A table of defect formation energy and maximum gap near the Fermi level for point defects in crystals that contain phosphorus

This table shows the defect formation energy and maximum gap near the Fermi level of 10 point defects in crystals that contain phosphorus. None of the values is measured: all were calculated in VASP with PBE.

\begin{tabular}{lrrrr}
\hline
crystal & crystal structure & defect & defect formation energy (eV) & max. gap near the Fermi level (eV) \\
\hline
GaInAsP & C222 & P-on-As antisite, −2.4\% biaxial strain in the (110) plane, cell of 32 atoms & -0.13 & 0.3 \\
Al3GaP4 & P-43m & Al-on-P antisite, cell of 32 atoms & 4.05 & 0.3 \\
Ga2AsP & R3m & P-on-Ga antisite (next to 1 As and 3 P), cell of 28 atoms & 2.54 & 0.4 \\
GaIn5P6 & P3m1 & Ga-on-In antisite (site 3 of 5), cell of 36 atoms & -0.29 & 0.4 \\
RuP4 & P-1 & Ru vacancy (site 1 of 2), cell of 29 atoms & 1.95 & 0.4 \\
Ga4As3P & P-43m & As-on-P antisite, cell of 32 atoms & 0.10 & 0.5 \\
Al3SbP2 & Cc & Sb-on-Al antisite (site 1 of 3), cell of 36 atoms & 2.41 & 0.5 \\
GaInP2 & P-4m2 & Ga vacancy, cell of 31 atoms & 4.31 & 0.9 \\
Al2Ga3InP6 & Cm & Al vacancy (site 2 of 2), cell of 23 atoms & 4.55 & 1.0 \\
GaAlP2 & P-4m2 & Al-on-Ga antisite, cell of 32 atoms & -0.42 & 1.7 \\
\hline
\end{tabular}

In this table the defect formation energy and the maximum gap near the Fermi level show no clear relation to each other. The mean maximum gap near the Fermi level is 0.9 eV for the 4 crystals that contain aluminium, and 0.5 eV for those that do not.

Each defect is neutral, and its energy is calculated for an exchange of atoms with the pure elements.